Below, 6 crystals of space group P4/nmm that contain phosphorus are compared by their volume per atom, elastic constant C33 and elastic constant C11. Every entry is a calculated result, obtained with r2SCAN in the unnamed plane-wave code.

```
crystal  volume per atom (Å³)  C33 (GPa)  C11 (GPa)
TaPO5                    11.9     185.56      372.2
NbPO5                    12.1     114.46      316.8
ZrCoP2                   14.3     285.02      298.5
ZrNiP2                   14.5     259.35      275.9
ZrIrP2                   16.0     271.08      230.6
NaMgP                    21.3      76.24       93.5
```

The volume per atom ranges from 11.9 Å³ for TaPO5 to 21.3 Å³ for NaMgP. Ranked by volume per atom, the crystals fall into the opposite sequence to their ranking by elastic constant C11.